Table of density of states near the Fermi level, maximum atomic spin moment and Fermi velocity for crystals of three elements

We calculate the density of states near the Fermi level, maximum atomic spin moment and Fermi velocity of 6 crystals of three elements. We use PBE and run the calculations in GPAW 26.7.0. The table below shows the results. We take the structures as relaxed with rev-vdW-DF2. The column of mean atomic mass needs no calculation. The formula determines it.

\begin{tabular}{lrrrr}
\hline
crystal & mean atomic mass (u) & DOS within 0.2 eV of the Fermi level (states/eV per atom) & max. spin moment of an atom (μB) & mean Fermi velocity (×10⁵ m/s) \\
\hline
CrPI (R3m) & 70 & 0.605 & 2.185 & 2.43 \\
Fe2PCl (P4mm) & 45 & 0.630 & 2.067 & 2.56 \\
ZnFeSe2 (P-4m2) & 70 & 0.789 & 3.121 & 1.50 \\
Cr2TeSe (P4mm) & 78 & 0.795 & 0.282 & 2.18 \\
FeNiSe2 (P-4m2) & 68 & 0.823 & 1.477 & 2.45 \\
Co2SeS (P4mm) & 57 & 1.179 & 0.041 & 2.17 \\
\hline
\end{tabular}

The table shows a trend. The density of states near the Fermi level is usually lower in crystals whose maximum atomic spin moment is larger. An exception is ZnFeSe2 against CrPI: ZnFeSe2 has the larger maximum atomic spin moment of the two (3.121 μB against 2.185 μB), yet its density of states near the Fermi level of 0.789 states/eV per atom is higher than that of CrPI (0.605 states/eV per atom). The maximum atomic spin moment of ZnFeSe2 is 3.121 μB. This is the largest value here. The smallest value belongs to Co2SeS, at 0.041 μB.